Density and mean nearest-neighbour distance, computed for crystals of four elements

We calculated density and mean nearest-neighbour distance for 9 crystals of four elements with rigid-ion Morse, using LAMMPS, and put the results in the table below. Just to be clear, the mean atomic mass comes from the formula, not from the calculations.

| crystal | structure | density (g/cm³) | mean nearest-neighbour distance (Å) | mean atomic mass (u) |
|---|---|---|---|---|
| BaSr3Sn4O12 | P-42m | 6.514 | 2.1965 | 53.35 |
| BaSrZr2O6 | Cmmm | 5.737 | 2.2518 | 50.34 |
| Sr2CaZr2O7 | I4mm | 4.740 | 2.1904 | 42.48 |
| Ba2CoSi2O7 | P-42_1m | 4.418 | 1.8096 | 41.81 |
| SiGeSn2O8 | Imm2 | 6.173 | 1.8776 | 38.84 |
| ZrTiZn2O6 | C2/m | 4.882 | 1.9396 | 36.58 |
| SrCaTi2O6 | I-42m | 4.532 | 2.0796 | 31.94 |
| ScZn2Al3O8 | R-3m | 4.563 | 1.9390 | 27.48 |
| Mg3CoSi2O8 | Pmc2_1 | 3.538 | 1.7354 | 22.57 |

In most cases, a crystal with a larger mean nearest-neighbour distance also has a higher mean atomic mass. SrCaTi2O6 and Ba2CoSi2O7 don't follow the trend. The mean nearest-neighbour distance of SrCaTi2O6 is 2.0796 Å, that of Ba2CoSi2O7 1.8096 Å, yet SrCaTi2O6 has the lower mean atomic mass: 31.94 u against 41.81 u. BaSrZr2O6 has the largest mean nearest-neighbour distance here, 2.2518 Å. At the other end is Mg3CoSi2O8, with 1.7354 Å.

One caveat: whether all of these crystals can be made is not something this kind of calculation shows, and some exist only on paper.